## Lattice parameter b, lattice parameter c and mean nearest-neighbour distance for a set of crystals of space group Amm2 that contain antimony

Calculations with PBE+D3(BJ), carried out in CP2K 2026.2, provide the lattice parameter b, lattice parameter c and mean nearest-neighbour distance of the 11 crystals of space group Amm2 that contain antimony listed in the table below.

| crystal | b (Å) | c (Å) | mean nearest-neighbour distance (Å) |
|---|---|---|---|
| GaIn3Sb2P2 | 8.709 | 12.30 | 2.58 |
| Ga3InSb3As | 8.686 | 12.31 | 2.60 |
| In4Sb3As | 9.142 | 12.92 | 2.75 |
| B4Sb3As | 7.266 | 10.28 | 2.18 |
| Ga2In2Sb3As | 8.856 | 12.55 | 2.64 |
| Al2In2Sb3As | 8.857 | 12.50 | 2.63 |
| Ga4Sb3As | 8.552 | 12.10 | 2.57 |
| AlGaIn2Sb3As | 8.861 | 12.54 | 2.64 |
| GaIn3Sb4 | 9.164 | 12.93 | 2.76 |
| Ga3InSb4 | 8.872 | 12.54 | 2.69 |
| Al4Sb3As | 8.552 | 12.09 | 2.57 |

Among these crystals, the lattice parameter c is largest for GaIn3Sb4 (12.93 Å) and smallest for B4Sb3As (10.28 Å). A tendency can be observed for the lattice parameter c to be larger in crystals whose mean nearest-neighbour distance is larger, though not without exceptions. The tendency does not hold for Ga3InSb4 and Ga2In2Sb3As. The mean nearest-neighbour distance is 2.69 Å for Ga3InSb4 and 2.64 Å for Ga2In2Sb3As, but the lattice parameter c of Ga3InSb4, 12.54 Å, is smaller than the 12.55 Å of Ga2In2Sb3As. Replacing one element by the next member of its group, as in B4Sb3As 10.28 Å, Al4Sb3As 12.09 Å, Ga4Sb3As 12.10 Å, In4Sb3As 12.92 Å, raises the lattice parameter c at each step.

The present calculations say nothing about whether each crystal can be synthesised, and certain of them exist only on paper.